### Calculated mean nearest-neighbour distance and degree of spin polarisation near the Fermi level for a set of crystals that contain titanium

The following table presents the mean nearest-neighbour distance and degree of spin polarisation near the Fermi level of 12 crystals that contain titanium, as calculated with PBE+D3(BJ) using VASP. The mean atomic mass given in the table is not a result of the calculations. It follows directly from the chemical formula.

```json
[
  {"crystal": "TiN", "structure": "I4/mmm", "mean nearest-neighbour distance (Å)": 2.053, "degree of spin polarisation (%)": 2, "mean atomic mass (u)": 30.9},
  {"crystal": "TiPS3", "structure": "R-3", "mean nearest-neighbour distance (Å)": 2.144, "degree of spin polarisation (%)": 6, "mean atomic mass (u)": 35.0},
  {"crystal": "TiPSe3", "structure": "R-3", "mean nearest-neighbour distance (Å)": 2.329, "degree of spin polarisation (%)": 11, "mean atomic mass (u)": 63.2},
  {"crystal": "TiVSe2S2", "structure": "P2/m", "mean nearest-neighbour distance (Å)": 2.407, "degree of spin polarisation (%)": 26, "mean atomic mass (u)": 53.5},
  {"crystal": "TiReSeS3", "structure": "P3m1", "mean nearest-neighbour distance (Å)": 2.425, "degree of spin polarisation (%)": 46, "mean atomic mass (u)": 68.2},
  {"crystal": "TiVSe3S", "structure": "Pm", "mean nearest-neighbour distance (Å)": 2.431, "degree of spin polarisation (%)": 40, "mean atomic mass (u)": 61.3},
  {"crystal": "TiZnPbS4", "structure": "R3m", "mean nearest-neighbour distance (Å)": 2.443, "degree of spin polarisation (%)": 16, "mean atomic mass (u)": 64.1},
  {"crystal": "TiWTeS3", "structure": "P3m1", "mean nearest-neighbour distance (Å)": 2.470, "degree of spin polarisation (%)": 40, "mean atomic mass (u)": 75.9},
  {"crystal": "TiReTe2S2", "structure": "P-6m2", "mean nearest-neighbour distance (Å)": 2.575, "degree of spin polarisation (%)": 26, "mean atomic mass (u)": 92.2},
  {"crystal": "TiMoTe2S2", "structure": "P-6m2", "mean nearest-neighbour distance (Å)": 2.579, "degree of spin polarisation (%)": 31, "mean atomic mass (u)": 77.2},
  {"crystal": "TiVTe4", "structure": "P2/m", "mean nearest-neighbour distance (Å)": 2.708, "degree of spin polarisation (%)": 37, "mean atomic mass (u)": 101.5},
  {"crystal": "TiVI6", "structure": "P-31m", "mean nearest-neighbour distance (Å)": 2.755, "degree of spin polarisation (%)": 55, "mean atomic mass (u)": 107.5}
]
```

Among the crystals in the table, TiVI6 has the highest degree of spin polarisation near the Fermi level, at 55 %, and TiN has the lowest degree of spin polarisation near the Fermi level, at 2 %. The degree of spin polarisation near the Fermi level and the mean nearest-neighbour distance vary largely in the same direction: a higher degree of spin polarisation near the Fermi level usually coincides with a larger mean nearest-neighbour distance. One deviation concerns TiReSeS3 and TiReTe2S2. The degree of spin polarisation near the Fermi level is higher for TiReSeS3, at 46 % against 26 %, but the mean nearest-neighbour distance of TiReSeS3, 2.425 Å, is smaller than that of TiReTe2S2, 2.575 Å. On average, the degree of spin polarisation near the Fermi level is 40 % for the 4 crystals that contain vanadium and 22 % for the others.